Computed minimum direct gaps of selected crystals of space group P3m1

Below are the minimum direct gaps of 10 crystals of space group P3m1. They were calculated, not measured. The method was optB88-vdW, and the program was SIESTA 5.4.2. Each crystal structure was first relaxed with PBE. The present values were calculated afterwards. The column of mean atomic mass was not calculated. It is derived from each formula.

| crystal | mean atomic mass (u) | minimum direct gap (eV) |
|---|---|---|
| AlGaBN3 | 25 | 3.38 |
| Si5SnC6 | 28 | 2.67 |
| Mg6Te5Se | 72 | 2.12 |
| MgCdS2 | 50 | 1.98 |
| MgCdSe2 | 74 | 1.38 |
| Mg2Zn3CdO6 | 38 | 1.31 |
| MgCdTe2 | 98 | 1.29 |
| HfSi5C6 | 33 | 1.27 |
| Si5PbC6 | 35 | 1.14 |
| GaInBN3 | 40 | 0.86 |

AlGaBN3 has the largest minimum direct gap of the table, 3.38 eV. GaInBN3 has the smallest, 0.86 eV. The minimum direct gaps and the mean atomic masses of these crystals appear unrelated. The minimum direct gap decreases at every step of the series MgCdS2 1.98 eV, MgCdSe2 1.38 eV, MgCdTe2 1.29 eV. Only one element is replaced, each time by the next one down its group. MgCdTe2 and HfSi5C6 are close in minimum direct gap, with 1.29 eV and 1.27 eV. They are far apart in mean atomic mass, with 98 u and 33 u.